## Calculated maximum zone-centre phonon frequency without LO shift, mean nearest-neighbour distance and minimum optical phonon frequency across crystals that contain nitrogen

The table lists 19 crystals that contain nitrogen. For each one it gives the maximum zone-centre phonon frequency without LO shift, mean nearest-neighbour distance and minimum optical phonon frequency. All values were calculated with MACE-MPA-0+D3(BJ) in MACE.

\begin{tabular}{lrrr}
\hline
crystal & max. phonon at Γ, no LO shift (cm⁻¹) & mean nearest-neighbour distance (Å) & min. optical phonon at Γ (cm⁻¹) \\
\hline
Ba2SiGeN4 (I-4) & 835.71 & 2.029 & 95.38 \\
YGa4N5 (Immm) & 622.26 & 2.103 & -257.74 \\
Ti3AlN (Pm-3m) & 530.99 & 2.208 & 208.32 \\
YGaN2 (P-4m2) & 576.21 & 2.073 & 151.58 \\
LuAl2CNO (R-3m) & 742.76 & 1.979 & 67.64 \\
BSbN2 (R3) & 1071.24 & 1.601 & -47.34 \\
GaB3PN3 (Cm) & 1049.89 & 1.547 & 71.11 \\
ScGa5N6 (R3) & 658.93 & 1.952 & 133.10 \\
NaGeNO (Pca2\_1) & 760.89 & 1.902 & 112.72 \\
KTiCuN2 (P-4m2) & 503.58 & 2.165 & 91.37 \\
Si3Pb3N8 (Pm) & 875.04 & 1.859 & 34.58 \\
SiGe5N8 (I-4) & 854.98 & 1.815 & 149.89 \\
Y6ZnSiN8 (Pm) & 776.65 & 2.121 & -166.34 \\
Sc4AlInN6 (C2/m) & 639.37 & 2.176 & 157.46 \\
AlGaIn3N5 (R3m) & 760.96 & 2.006 & 52.65 \\
Zn2BrN (Pnma) & 659.92 & 2.067 & -41.75 \\
Li7Ag2N3 (R-3m) & 743.77 & 2.031 & -196.52 \\
AlGaBN3 (Cm) & 1079.40 & 1.710 & 47.66 \\
ZnGa6SiN8 (Pm) & 857.73 & 1.887 & 100.03 \\
\hline
\end{tabular}

The mean nearest-neighbour distance and the maximum zone-centre phonon frequency without LO shift tend to move in opposite directions. Where the mean nearest-neighbour distance is larger, the maximum zone-centre phonon frequency without LO shift is usually lower. The tendency does not hold for Y6ZnSiN8 and ScGa5N6. With 2.121 Å against 1.952 Å, Y6ZnSiN8 has the larger mean nearest-neighbour distance, but with 776.65 cm⁻¹ against 658.93 cm⁻¹, its maximum zone-centre phonon frequency without LO shift is higher. In the table, a negative phonon frequency stands for an imaginary one. An imaginary frequency means the structure is not stable in this form.